Crystals that contain antimony: degree of spin polarisation near the Fermi level and maximum atomic spin moment

We ran r2SCAN+rVV10 calculations in VASP 6.6.1 for 6 crystals that contain antimony. The table shows the resulting degree of spin polarisation near the Fermi level and maximum atomic spin moment. We did not relax the structures again here. They had already been relaxed with PBE+D3(BJ).

| crystal | degree of spin polarisation (%) | max. spin moment of an atom (μB) |
|---|---|---|
| VSbAs2I2 (P-6m2) | 36 | 1.176 |
| VSbS4 (P-6m2) | 18 | 1.133 |
| FeSbS4 (P3m1) | 64 | 2.097 |
| VSbTe4 (P-6m2) | 24 | 1.302 |
| VSbSe4 (P3m1) | 44 | 1.515 |
| VSbI4Cl4 (Pmmm) | 8 | 1.178 |

FeSbS4 has the largest maximum atomic spin moment here (2.097 μB). VSbS4 has the smallest (1.133 μB). On the whole, the maximum atomic spin moment is larger in crystals whose degree of spin polarisation near the Fermi level is higher. An example against the trend: VSbAs2I2 has a degree of spin polarisation near the Fermi level of 36 %, VSbTe4 one of 24 %. The maximum atomic spin moment of VSbAs2I2 is 1.176 μB, which is smaller than 1.302 μB for VSbTe4.